**Calculated values of maximum zone-centre phonon frequency without LO shift, minimum optical phonon frequency and volume per atom for crystals that contain zirconium**

Using the unnamed code, PBE+D3(BJ) calculations were carried out for 12 crystals that contain zirconium. The table holds their calculated maximum zone-centre phonon frequency without LO shift, minimum optical phonon frequency and volume per atom.

| crystal | structure | max. phonon at Γ, no LO shift (cm⁻¹) | min. optical phonon at Γ (cm⁻¹) | volume per atom (Å³) |
|---|---|---|---|---|
| ZrHfF8 | C222 | 544 | 101 | 12.6 |
| ZrPbN2 | P3m1 | 698 | 57 | 19.6 |
| ZrPtS4 | P2/c | 340 | -42 | 20.1 |
| ZrPbBr2O2 | P4mm | 506 | -49 | 20.5 |
| ZrPtSe2S2 | Pm | 337 | 90 | 20.9 |
| ZrS2 | CdI2 type | 324 | 158 | 21.8 |
| ZrPtSe4 | P2/c | 259 | -55 | 22.5 |
| ZrSeS | P3m1 | 309 | 117 | 23.1 |
| ZrHfSe4 | C2/m | 237 | 59 | 24.3 |
| ZrSnSe4 | C2/m | 244 | 30 | 25.2 |
| ZrHfTe2Se2 | P2/m | 230 | 61 | 26.6 |
| Zr2Te3Se | P3m1 | 233 | 19 | 28.1 |

The largest volume per atom in the table belonged to Zr2Te3Se (28.1 Å³), the smallest to ZrHfF8 (12.6 Å³). Where the maximum zone-centre phonon frequency without LO shift was higher, the volume per atom was usually smaller. Against this, ZrPbN2 had a higher maximum zone-centre phonon frequency without LO shift than ZrHfF8 (698 cm⁻¹ and 544 cm⁻¹), while its volume per atom was larger (19.6 Å³ and 12.6 Å³). The 7 crystals that contain selenium had a mean volume per atom of 24.4 Å³. The others had a mean of 18.9 Å³. The phonon frequencies were listed in the table, with imaginary frequencies given as negative values. Any such value showed that the structure was unstable in the form computed.